# Point defects in crystals that contain aluminium and their computed density of states near the Fermi level, defect formation energy and outward shift of the neighbours

We computed density of states near the Fermi level, defect formation energy and outward shift of the neighbours with r2SCAN in the unnamed plane-wave code for 9 point defects in crystals that contain aluminium, and the table gives the results.

```
crystal     crystal structure                                                           defect  DOS within 0.4 eV of the Fermi level (states/eV per atom)  defect formation energy (eV)  mean outward shift of neighbours (Å)
Nb6AlGa                  Pm-3                              Al-on-Nb antisite, cell of 32 atoms                                                       0.97                        -0.555                                   0.0
LiAlNi4Se8              F-43m                              Se-on-Ni antisite, cell of 28 atoms                                                       0.63                         2.006                                   0.2
La2Al2I              P6_3/mmc                                      I vacancy, cell of 29 atoms                                                       0.52                         4.197                                  -0.1
La2Al2GaAs               Imm2                              La-on-Ga antisite, cell of 30 atoms                                                       0.40                         3.680                                   0.0
Al5Cu                   P-3m1                                     Cu vacancy, cell of 47 atoms                                                       0.34                         0.588                                   0.0
TiNbAl12W2             I4/mmm  Al vacancy (next to 8 Al, 1 Nb, 1 Ti and 2 W), cell of 31 atoms                                                       0.25                         1.874                                  -0.1
Al2RuB6                  R-3m                                     Al vacancy, cell of 35 atoms                                                       0.22                        -2.117                                   0.0
Al13Os4                  C2/m                Os-on-Al antisite (site 5 of 7), cell of 34 atoms                                                       0.22                         0.733                                   0.0
Al4CoCu2Ir               Cmm2                                     Co vacancy, cell of 31 atoms                                                       0.17                         2.038                                   0.0
```

For the defect formation energy, the extremes are the I vacancy in La2Al2I (4.197 eV) and the Al vacancy in Al2RuB6 (-2.117 eV). There is no obvious pattern linking the defect formation energy to the outward shift of the neighbours in these results. For the Se-on-Ni antisite in LiAlNi4Se8 the defect formation energy is 2.006 eV, for the Co vacancy in Al4CoCu2Ir it is 2.038 eV, which is nearly the same. The outward shift of the neighbours, however, is 0.2 Å for the Se-on-Ni antisite in LiAlNi4Se8 and 0.0 Å for the Co vacancy in Al4CoCu2Ir. The defect energies assume atoms are exchanged with the pure elements, and the defects carry no charge.